## Effective electron mass, bulk modulus and elastic constant C44 across crystals that contain germanium

The table we put together listed the effective electron mass, bulk modulus and elastic constant C44 of 12 crystals that contain germanium, all calculated with LDA in CP2K.

```
crystal	structure	electron mass (mₑ)	bulk modulus (GPa)	C44 (GPa)
ZrGeO4	I-4m2	0.59	189.8	40.1
Zn2SiGeP4	I-4	0.56	93.1	73.7
Si3Ge3N8	R3	0.49	235.4	115.0
Sc2Ge2Te5	P-3m1	0.44	40.6	20.0
ScGeBiTe4	R3m	0.43	43.6	31.0
SiGe	P-6m2	0.38	85.7	48.2
SiGeS4	P-4m2	0.37	40.7	14.1
MgGeO3	R-3	0.33	183.8	91.4
Al2GeSe	I-42d	0.32	63.0	43.5
SiGe	zinc blende	0.26	85.8	75.2
SiGe	P-3m1	0.22	85.3	47.3
ZnCuAgGeS4	I-4	0.09	85.3	41.3
```

- Si3Ge3N8 stood out with the highest elastic constant C44 of the set, 115.0 GPa, and SiGeS4 with the lowest elastic constant C44, 14.1 GPa.
- As a tendency rather than a strict rule, the crystals with the higher bulk moduli also had the higher elastic constants C44.
- ZrGeO4 and SiGe (P-6m2) were among the cases that broke the trend. With 189.8 GPa, ZrGeO4 had a bulk modulus that was higher than the 85.7 GPa of SiGe (P-6m2), and still its elastic constant C44 of 40.1 GPa was lower than the 48.2 GPa of SiGe (P-6m2).